## Computed density of states near the Fermi level and work function for a set of films that contain aluminium

For 13 films that contain aluminium, we report the density of states near the Fermi level and work function as obtained from calculations with PBE, run in SIESTA. The crystal structures used here had already been relaxed with PBEsol before these calculations were run.

| crystal | crystal structure | film | DOS within 0.2 eV of the Fermi level (states/eV per atom) | work function (eV) |
|---|---|---|---|---|
| AlB2(11-20) | P6/mmm | 9.0 Å | 0.18 | 4.725 |
| GaAl3As4(11-20) | P-3m1 | 3.7 Å | 0.31 | 5.360 |
| AlPt(110) | CsCl type | 13.0 Å | 0.34 | 4.662 |
| Al3Ag(001) | C2/m | 14.4 Å | 0.34 | 3.884 |
| HfAl3(111) | Cu3Au type | 16.4 Å | 0.39 | 4.147 |
| Al2Ni3Si(110) | – | 12 Å, Si at the surface | 0.40 | 4.777 |
| AlNi(110) | – | 12 Å, Al at the surface | 0.48 | 4.606 |
| SrAl4(100) | I4/mmm | 6.6 Å | 0.51 | 3.460 |
| Ta2AlGa(110) | Pmmm | 11.6 Å | 0.52 | 4.430 |
| SrAl2Ga2(010) | Imm2 | 4.5 Å | 0.58 | 3.409 |
| ScAlAg2(110) | Heusler | 4.6 Å | 0.67 | 3.455 |
| ZrAl3(100) | I4/mmm | 4.0 Å | 0.68 | 3.616 |
| VAl(11-20) | WC type | 4.1 Å | 0.97 | 3.784 |

The work functions and densities of states near the Fermi level in the table broadly move in opposite directions, so that a crystal with a larger work function usually has a lower density of states near the Fermi level. An example that runs the other way is AlNi(110), whose work function of 4.606 eV is larger than the 3.884 eV of Al3Ag(001), while its density of states near the Fermi level, 0.48 states/eV per atom, is higher than the 0.34 states/eV per atom found for Al3Ag(001). Another case of this kind involves VAl(11-20) and SrAl2Ga2(010). With 3.784 eV, the work function of VAl(11-20) is larger than the 3.409 eV found for SrAl2Ga2(010), and yet the density of states near the Fermi level of VAl(11-20) (0.97 states/eV per atom) is higher than that of SrAl2Ga2(010) (0.58 states/eV per atom). Of all entries, VAl(11-20) has the highest density of states near the Fermi level, at 0.97 states/eV per atom, while AlB2(11-20) has the lowest density of states near the Fermi level, at 0.18 states/eV per atom.